Crystals that contain vanadium: maximum atomic spin moments

The following table gives maximum atomic spin moments for 10 crystals that contain vanadium. The values were obtained from rSCAN calculations performed with VASP. The crystal structures had been relaxed beforehand with r2SCAN. Unlike the other columns, the mean atomic mass is determined by the formula alone.

| crystal | max. spin moment of an atom (μB) | mean atomic mass (u) |
|---|---|---|
| LiV2O4 (spinel) | 1.43 | 25 |
| Li6VCl8 (Fm-3m) | 2.64 | 25 |
| TiV3O8 (Cm) | 1.23 | 27 |
| TiV3O8 (P2/m) | 1.31 | 27 |
| Li6VBr4Cl4 (I4/mmm) | 2.65 | 37 |
| HfTiV2O8 (Pm) | 1.05 | 38 |
| Nb3VO8 (Pmmm) | 2.01 | 38 |
| RbV2SbO6 (I-42m) | 1.10 | 41 |
| HfVF6 (Fm-3m) | 2.68 | 43 |
| RbV2BiO6 (I-42m) | 1.08 | 49 |

Comparing maximum atomic spin moment with mean atomic mass across the table reveals no clear trend.